# Computed minimum optical phonon frequency, Fermi velocity, volume per atom and maximum zone-centre phonon frequency without LO shift for crystals with the antifluorite structure

The table lists the minimum optical phonon frequency, Fermi velocity, volume per atom and maximum zone-centre phonon frequency without LO shift of 7 crystals with the antifluorite structure, calculated with PBE in the unnamed plane-wave code.

```
crystal  min. optical phonon at Γ (cm⁻¹)  mean Fermi velocity (×10⁵ m/s)  volume per atom (Å³)  max. phonon at Γ, no LO shift (cm⁻¹)
Co2Si                              235.8                            2.99                12.215                                   414
Ni2Si                              238.4                            4.29                12.539                                   385
Pt2Si                              154.1                            5.07                15.762                                   314
Pd2Si                              181.1                            5.56                15.674                                   303
Al2Pd                              231.6                           10.42                17.498                                   269
Mg2Pd                              186.0                           10.06                21.055                                   249
Hf2Pd                              130.4                            2.93                22.412                                   145
```

Of the crystals listed, Hf2Pd has the largest volume per atom, at 22.412 Å³, and Co2Si the smallest volume per atom, at 12.215 Å³. Where the volume per atom is larger, the maximum zone-centre phonon frequency without LO shift is mostly lower. An exception is Pt2Si: its volume per atom is larger than that of Pd2Si (15.762 Å³ against 15.674 Å³), yet its maximum zone-centre phonon frequency without LO shift is higher (314 cm⁻¹ against 303 cm⁻¹). Averaged over the 4 crystals that contain silicon, the volume per atom is 14.047 Å³, against 20.322 Å³ for the rest. In the series Ni2Si 12.539 Å³, Pd2Si 15.674 Å³, Pt2Si 15.762 Å³, one element descends its group and the volume per atom grows steadily.